Calculations with PBEsol+D4 in GPAW were performed for 8 crystals of two elements, and the resulting density and volume per atom are collected in the table below. Unlike the other columns, the mean atomic mass was not calculated but derived from the formula.

```
crystal   structure  density (g/cm³)  mean atomic mass (u)  volume per atom (Å³)
CaO       rock salt             3.46                    28                  13.5
Ti3Al         P-6m2             4.33                    43                  16.4
CrB2         P6/mmm             5.54                    25                   7.4
ZnO        wurtzite             5.82                    41                  11.6
ScGa3    Cu3Au type             6.56                    64                  16.1
ZnNi      CsCl type             9.34                    62                  11.0
IrSn2      fluorite            11.46                   143                  20.8
TiW            Cmmm            12.46                   116                  15.4
```

A higher mean atomic mass tends to go with a higher density in this table. This does not hold for CaO and CrB2. The mean atomic mass of CaO is higher (28 u against 25 u), but its density is lower (3.46 g/cm³ against 5.54 g/cm³). Because density is the mean atomic mass divided by the volume per atom, the smaller density of CaO relative to CrB2 is explained by the room its atoms take up. Its volume per atom is 13.5 Å³, compared with 7.4 Å³ for CrB2, which more than offsets its heavier atoms. TiW is found to have the highest density in the table (12.46 g/cm³), while CaO has the lowest (3.46 g/cm³).